We calculate the maximum gap near the Fermi level, defect formation energy and maximum atomic spin moment of 15 point defects in crystals that contain selenium with PBEsol, using VASP 6.6.1, and collect the results in the table below.

```json
[
  {"crystal": "Al2SeS", "crystal structure": "–", "defect": "Al vacancy (next to 1 Al and 3 Se), sheet, cell of 35 atoms", "max. gap near the Fermi level (eV)": 1.57, "defect formation energy (eV)": 2.51, "max. spin moment of an atom (μB)": 0.065},
  {"crystal": "SrLi4Se2I2", "crystal structure": "P4/mmm", "defect": "I vacancy (8-fold site), cell of 35 atoms", "max. gap near the Fermi level (eV)": 1.60, "defect formation energy (eV)": 3.72, "max. spin moment of an atom (μB)": 0.006},
  {"crystal": "WMoSe4", "crystal structure": "–", "defect": "W vacancy, sheet, cell of 35 atoms", "max. gap near the Fermi level (eV)": 0.75, "defect formation energy (eV)": 5.84, "max. spin moment of an atom (μB)": 0.169},
  {"crystal": "RbLiSe", "crystal structure": "P4/nmm", "defect": "Li-on-Se antisite, cell of 24 atoms", "max. gap near the Fermi level (eV)": 0.89, "defect formation energy (eV)": 5.43, "max. spin moment of an atom (μB)": 0.030},
  {"crystal": "Zn3Cd3SeS5", "crystal structure": "P3m1", "defect": "Zn vacancy (next to 3 S and 1 Se), cell of 35 atoms", "max. gap near the Fermi level (eV)": 1.12, "defect formation energy (eV)": 3.79, "max. spin moment of an atom (μB)": 0.004},
  {"crystal": "LaCuSeO", "crystal structure": "P4/nmm", "defect": "Cu-on-Se antisite, cell of 32 atoms", "max. gap near the Fermi level (eV)": 0.80, "defect formation energy (eV)": 3.55, "max. spin moment of an atom (μB)": 0.067},
  {"crystal": "Mn2SeS", "crystal structure": "R-3m", "defect": "S interstitial, cell of 29 atoms", "max. gap near the Fermi level (eV)": 0.31, "defect formation energy (eV)": 1.21, "max. spin moment of an atom (μB)": 3.935},
  {"crystal": "WMo2Se6", "crystal structure": "–", "defect": "Mo-on-Se antisite (next to 2 Mo and 1 W), sheet, cell of 27 atoms", "max. gap near the Fermi level (eV)": 0.41, "defect formation energy (eV)": 5.41, "max. spin moment of an atom (μB)": 1.548},
  {"crystal": "Ga6TeSe5", "crystal structure": "–", "defect": "Ga vacancy (next to 1 Ga, 2 Se and 1 Te), sheet, cell of 35 atoms", "max. gap near the Fermi level (eV)": 1.24, "defect formation energy (eV)": 2.06, "max. spin moment of an atom (μB)": 0.172},
  {"crystal": "MoSeS", "crystal structure": "–", "defect": "Mo-on-Se antisite, sheet, cell of 36 atoms", "max. gap near the Fermi level (eV)": 0.58, "defect formation energy (eV)": 5.14, "max. spin moment of an atom (μB)": 1.570},
  {"crystal": "As2Se3", "crystal structure": "–", "defect": "As vacancy, sheet, cell of 29 atoms", "max. gap near the Fermi level (eV)": 0.89, "defect formation energy (eV)": 1.28, "max. spin moment of an atom (μB)": 0.297},
  {"crystal": "ZnIn2Se4", "crystal structure": "I-4", "defect": "In vacancy (site 2 of 2), −1% biaxial strain in the (001) plane, cell of 34 atoms", "max. gap near the Fermi level (eV)": 0.74, "defect formation energy (eV)": 3.26, "max. spin moment of an atom (μB)": 0.130},
  {"crystal": "KFeSe2", "crystal structure": "C2/c", "defect": "Se vacancy, cell of 31 atoms", "max. gap near the Fermi level (eV)": 0.30, "defect formation energy (eV)": 2.10, "max. spin moment of an atom (μB)": 2.747},
  {"crystal": "K2Se", "crystal structure": "I4/mmm", "defect": "K vacancy, +1.5% biaxial strain in the (001) plane, cell of 23 atoms", "max. gap near the Fermi level (eV)": 2.09, "defect formation energy (eV)": 2.81, "max. spin moment of an atom (μB)": 0.107},
  {"crystal": "ZnSe", "crystal structure": "zinc blende", "defect": "Zn-on-Se antisite, cell of 32 atoms", "max. gap near the Fermi level (eV)": 1.23, "defect formation energy (eV)": 3.27, "max. spin moment of an atom (μB)": 0.227}
]
```

The maximum atomic spin moment is largest for the S interstitial in Mn2SeS, at 3.935 μB, and smallest for the Zn vacancy in Zn3Cd3SeS5, at 0.004 μB. Sort the table by maximum atomic spin moment, and the maximum gap near the Fermi level mostly decreases along it.

The K vacancy in K2Se and the Zn vacancy in Zn3Cd3SeS5 go against the tendency. The maximum atomic spin moment of the K vacancy in K2Se is larger (0.107 μB, compared with 0.004 μB), and still its maximum gap near the Fermi level is larger: 2.09 eV compared with 1.12 eV. The Ga vacancy in Ga6TeSe5 likewise departs from the pattern when you set it beside the Cu-on-Se antisite in LaCuSeO. Its maximum atomic spin moment is larger (0.172 μB versus 0.067 μB), but its maximum gap near the Fermi level is larger, with 1.24 eV against 0.80 eV. Each defect carries no charge. Atoms that enter or leave the crystal come from or go to the pure elements.